## Films with (10-10) faces compared by ionisation energy and electron affinity

The table collects LDA results from GPAW for the ionisation energy and electron affinity of 7 films with (10-10) faces. Before these calculations, the crystal structures are relaxed with PBEsol.

<table>
<tr><th>crystal</th><th>crystal structure</th><th>film</th><th>ionisation energy (eV)</th><th>electron affinity (eV)</th></tr>
<tr><td>In3BN4(10-10)</td><td>–</td><td>12 Å, B at the surface</td><td>5.77</td><td>5.657</td></tr>
<tr><td>InN(10-10)</td><td>–</td><td>12 Å, In at the surface</td><td>5.53</td><td>5.252</td></tr>
<tr><td>ZnO(10-10)</td><td>wurtzite</td><td>8.4 Å</td><td>6.20</td><td>5.191</td></tr>
<tr><td>HgS(10-10)</td><td>P6_3mc</td><td>7.2 Å</td><td>5.15</td><td>4.912</td></tr>
<tr><td>GaN(10-10)</td><td>wurtzite</td><td>5.5 Å</td><td>6.07</td><td>4.096</td></tr>
<tr><td>SiO2(10-10)</td><td>P3_121</td><td>10.0 Å</td><td>8.01</td><td>4.014</td></tr>
<tr><td>MgZnCdTe3(10-10)</td><td>P6_3mc</td><td>3.9 Å</td><td>5.55</td><td>3.465</td></tr>
</table>

- The electron affinity ranges from 3.465 eV for MgZnCdTe3(10-10) to 5.657 eV for In3BN4(10-10).
- Across the table, the electron affinity does not follow the ionisation energy in any clear way.
- Close agreement in ionisation energy, 5.53 eV for InN(10-10) and 5.55 eV for MgZnCdTe3(10-10), comes with a clear difference in electron affinity, 5.252 eV and 3.465 eV.